The table lists 14 films that contain tin with their band gap, surface energy and density of states near the Fermi level. I calculated all values with PBE in VASP.

```
crystal           crystal structure    film  band gap (eV)  surface energy (J/m²)  DOS within 0.2 eV of the Fermi level (states/eV per atom)
NiRuSiSn(100)                Pmn2_1   7.4 Å          0.000                   1.63                                                        0.5
Si3GeSnC3(11-20)               P3m1   8.4 Å          0.000                   0.78                                                        0.2
Li3ZnSn(11-20)                  R3m   9.1 Å          0.000                   0.62                                                        0.3
ZnNiSn2(10-10)                P-3m1   7.3 Å          0.000                   0.77                                                        0.7
LaGeSn(100)                   I-4m2   8.7 Å          0.000                   0.66                                                        0.4
CoAgSn2(010)                 Pmn2_1   6.9 Å          0.000                   0.58                                                        0.9
Ni3CuSn2(11-20)               P-6m2   6.5 Å          0.000                   0.89                                                        0.7
CuAuSn8(010)                   C222  12.2 Å          0.000                   0.32                                                        0.5
Si2GeSnC2(100)                I-4m2   5.3 Å          0.000                   1.30                                                        0.5
Cu3Sn(0001)                P6_3/mmc   6.5 Å          0.000                   0.92                                                        0.4
CuAg2Sn(100)                   Pmmn   9.4 Å          0.000                   0.62                                                        0.3
Ag3Sn(001)                     Pmmn  15.8 Å          0.000                   0.56                                                        0.3
Si6SnC(11-20)                   R3m   7.5 Å          0.000                   0.79                                                        0.2
AuSn2(100)                     Pbca  10.6 Å          0.000                   0.46                                                        0.5
```

The density of states near the Fermi level does not follow the surface energy in any clear way here. The surface energy is highest for NiRuSiSn(100) and lowest for CuAuSn8(010), at 1.63 J/m² and 0.32 J/m² respectively. I note that Si3GeSnC3(11-20) and ZnNiSn2(10-10) are close in surface energy, 0.78 J/m² versus 0.77 J/m², yet far apart in density of states near the Fermi level, 0.2 states/eV per atom versus 0.7 states/eV per atom. Averaged over the 4 crystals that contain silicon, the surface energy is 1.12 J/m², against 0.64 J/m² for the rest.